**Crystals of space group P3m1: effective electron mass and lattice parameter a**

Below are effective electron mass and lattice parameter a for 6 crystals of space group P3m1. Every value comes from vdW-DF calculations done in SIESTA 5.4.2.

```
crystal   electron mass (mₑ)   a (Å)
GaInP2                  0.04  4.1222
ZnCdSeS                 0.10  4.1613
MgCdSeS                 0.16  4.2655
RbNaGeF6                0.72  5.7802
CsRbGeF6                0.81  6.1553
MgZrSeC                 1.18  4.0267
```

Plotted against each other, lattice parameter a and effective electron mass scatter without a clear trend in this set.